**Table of densities of states near the Fermi level for crystals of space group I4/m**

I calculated the densities of states near the Fermi level of 8 crystals of space group I4/m with PBEsol, using Quantum ESPRESSO 7.5, and the values are collected in the table below. I should mention that the geometries were relaxed beforehand with PBE. Keep in mind that the mean atomic mass is not a computed result. It is fixed by the composition.

```
crystal    mean atomic mass (u)  DOS within 0.2 eV of the Fermi level (states/eV per atom)
Ni4Mo                     66.14                                                      1.070
Na4PtO4                   39.00                                                      1.028
Ni4W                      83.72                                                      0.946
Al4W                      58.35                                                      0.519
ZrTi4N5                   35.27                                                      0.427
Sr2NbRuO6                 46.52                                                      0.341
ZrRuPb2O6                 70.27                                                      0.298
Sr2RuPbO6                 57.95                                                      0.188
```

Of all the crystals here, Ni4Mo has the highest density of states near the Fermi level, 1.070 states/eV per atom, and Sr2RuPbO6 the lowest density of states near the Fermi level, 0.188 states/eV per atom. Mean atomic mass and density of states near the Fermi level don't seem to be connected here in any obvious way. I averaged the density of states near the Fermi level separately: 0.276 states/eV per atom for the 3 crystals that contain ruthenium, and 0.798 states/eV per atom for the rest.